Here are the density and mean nearest-neighbour distance I calculated for 16 crystals of space group I4/mcm, using PBEsol as implemented in the unnamed code. The column with the mean atomic mass needs no calculation, as it is fixed by the formula.

```json
[
  {"crystal": "KNiF3", "density (g/cm³)": 4.012, "mean atomic mass (u)": 31, "mean nearest-neighbour distance (Å)": 2.162},
  {"crystal": "Al5Rh", "density (g/cm³)": 4.031, "mean atomic mass (u)": 40, "mean nearest-neighbour distance (Å)": 2.556},
  {"crystal": "Sc2Co", "density (g/cm³)": 4.616, "mean atomic mass (u)": 50, "mean nearest-neighbour distance (Å)": 2.674},
  {"crystal": "Al5Pt", "density (g/cm³)": 5.461, "mean atomic mass (u)": 55, "mean nearest-neighbour distance (Å)": 2.599},
  {"crystal": "GaSe", "density (g/cm³)": 5.553, "mean atomic mass (u)": 74, "mean nearest-neighbour distance (Å)": 2.598},
  {"crystal": "CsAgF3", "density (g/cm³)": 5.723, "mean atomic mass (u)": 60, "mean nearest-neighbour distance (Å)": 2.310},
  {"crystal": "Ti5AlSb2", "density (g/cm³)": 6.097, "mean atomic mass (u)": 64, "mean nearest-neighbour distance (Å)": 2.689},
  {"crystal": "InTe", "density (g/cm³)": 6.579, "mean atomic mass (u)": 121, "mean nearest-neighbour distance (Å)": 2.998},
  {"crystal": "ScTlTe2", "density (g/cm³)": 6.601, "mean atomic mass (u)": 126, "mean nearest-neighbour distance (Å)": 2.988},
  {"crystal": "PbSe2", "density (g/cm³)": 7.724, "mean atomic mass (u)": 122, "mean nearest-neighbour distance (Å)": 2.643},
  {"crystal": "PbTiO3", "density (g/cm³)": 8.364, "mean atomic mass (u)": 61, "mean nearest-neighbour distance (Å)": 2.104},
  {"crystal": "In2Ag", "density (g/cm³)": 8.578, "mean atomic mass (u)": 113, "mean nearest-neighbour distance (Å)": 2.899},
  {"crystal": "RuPbO3", "density (g/cm³)": 9.810, "mean atomic mass (u)": 71, "mean nearest-neighbour distance (Å)": 2.094},
  {"crystal": "AgAu2", "density (g/cm³)": 15.523, "mean atomic mass (u)": 167, "mean nearest-neighbour distance (Å)": 2.689},
  {"crystal": "Ta2C", "density (g/cm³)": 16.288, "mean atomic mass (u)": 125, "mean nearest-neighbour distance (Å)": 2.389},
  {"crystal": "Pt3Ge", "density (g/cm³)": 18.175, "mean atomic mass (u)": 164, "mean nearest-neighbour distance (Å)": 2.563}
]
```

The density follows the mean atomic mass fairly well, in the sense that crystals whose mean atomic mass is higher mostly have a higher density too. ScTlTe2 and RuPbO3 go against the trend. With a mean atomic mass of 126 u, ScTlTe2 lies above RuPbO3 at 71 u, while its density is lower, at 6.601 g/cm³ against 9.810 g/cm³. You might expect ScTlTe2 to be denser than RuPbO3, given its heavier atoms. It is less dense because those atoms take up more room, 31.730 Å³ per atom against 12.061 Å³. As density is the mean atomic mass divided by the volume per atom, the volume difference outweighs the mass difference. No crystal in the table has a density above that of Pt3Ge, which is 18.175 g/cm³, or below that of KNiF3, which is 4.012 g/cm³. Although the mean atomic mass of ScTlTe2 (126 u) is close to that of Ta2C (125 u), the two crystals are quite far apart in density, with 6.601 g/cm³ against 16.288 g/cm³.